## Crystals of two elements: density and volume per atom

For 14 crystals of two elements, the density and volume per atom given here were calculated with PBE, using VASP 6.6.1. While the other quantities are calculated, the mean atomic mass is fixed by the chemical formula.

| crystal | mean atomic mass (u) | density (g/cm³) | volume per atom (Å³) |
|---|---|---|---|
| MgTl4 (P6/mmm) | 168 | 6.97 | 40.09 |
| CsH2 (P4/nmm) | 45 | 3.71 | 20.16 |
| W3N2 (P1) | 116 | 14.87 | 12.94 |
| Hg2O (P6/mmm) | 139 | 11.70 | 19.74 |
| KCl (P4mm) | 37 | 2.19 | 28.29 |
| KAg3 (Cu3Au type) | 91 | 6.47 | 23.28 |
| PtGe (CsCl type) | 134 | 13.74 | 16.18 |
| K2Os (P6/mmm) | 89 | 5.82 | 25.51 |
| Si5Ge2 (P-62m) | 41 | 2.84 | 23.87 |
| OsRe2 (P6/mmm) | 188 | 20.82 | 14.96 |
| Cu5Mo (P4/mmm) | 69 | 9.06 | 12.64 |
| SrAg3 (Cu3Au type) | 103 | 7.14 | 23.90 |
| TiBr3 (P6_3/mcm) | 72 | 3.76 | 31.72 |
| Cr2W (P6/mmm) | 96 | 11.74 | 13.57 |

With 40.09 Å³, MgTl4 shows the largest volume per atom of the set, while Cu5Mo, with 12.64 Å³, shows the smallest. In general, a higher density goes together with a smaller volume per atom in this set, although the relation is not strict. One departure from this pattern concerns MgTl4 and Si5Ge2. The density of MgTl4 is higher (6.97 g/cm³ against 2.84 g/cm³), while its volume per atom is larger (40.09 Å³ against 23.87 Å³). For MgTl4, the mean atomic mass is 168 u, while for Si5Ge2 it is 41 u. This difference accounts for the greater density of MgTl4, despite its larger volume per atom. The density hardly distinguishes CsH2 (3.71 g/cm³) from TiBr3 (3.76 g/cm³), whereas the volume per atom does, being 20.16 Å³ for the former and 31.72 Å³ for the latter.